This table covers 8 crystals of space group P4/mmm. The columns give net spin moments per atom, calculated with PBEsol in CP2K. Before these calculations, the structures had been relaxed with r2SCAN. The mean atomic mass follows directly from the formula. It was not calculated.

\begin{tabular}{lrr}
\hline
crystal & net moment per atom (μB) & mean atomic mass (u) \\
\hline
Al6CoPtRh4 & 0.02 & 68.96 \\
Al6CoAg4Pt & 0.00 & 70.62 \\
KLaRu2O6 & 0.00 & 47.61 \\
Al4CoPtRh2 & 0.08 & 70.97 \\
Fe6CoPt & 2.33 & 73.64 \\
Sr3Zr2RuO9 & 0.14 & 46.02 \\
Cr4AlGa & 0.19 & 50.78 \\
Sr3Ti2RuO9 & 0.04 & 40.24 \\
\hline
\end{tabular}

In this table, the mean atomic mass does not follow the net spin moment per atom in any clear way. The calculations say nothing about whether each crystal can be made. Some of them exist only on paper.